Films that contain carbon: band gap and ionisation energy

For this exercise I calculated the band gap and ionisation energy of 9 films that contain carbon with r2SCAN, running the unnamed code, and collected the results in the table below.

| crystal | crystal structure | film | band gap (eV) | ionisation energy (eV) |
|---|---|---|---|---|
| KCSN(010) | Pbcm | 16.4 Å | 4.6 | 6.2 |
| WMoSi2C4(11-20) | P3m1 | 4.6 Å | 0.3 | 4.9 |
| GeSn3C2(11-20) | P3m1 | 3.8 Å | 0.8 | 4.9 |
| SnGeSiC(11-20) | R3m | 3.8 Å | 1.1 | 5.1 |
| CO2(101) | P4_12_12 | 9.9 Å | 5.5 | 9.8 |
| CsCN(010) | Amm2 | 11.5 Å | 4.9 | 6.0 |
| Si5C(100) | I-4m2 | 5.4 Å, H-capped | 0.5 | 4.3 |
| Si2GeC(11-20) | P3m1 | 8.7 Å | 0.2 | 4.6 |
| Al2CS(11-20) | R3m | 10.4 Å | 1.2 | 4.8 |

- I see a tendency for ionisation energy and band gap to go up together, with some exceptions.
- There are exceptions, such as WMoSi2C4(11-20) and Al2CS(11-20): WMoSi2C4(11-20) has the higher ionisation energy (4.9 eV against 4.8 eV), yet its band gap is smaller (0.3 eV against 1.2 eV).
- The 4 crystals that contain silicon have a mean band gap of 0.5 eV. For the others the mean is 3.4 eV.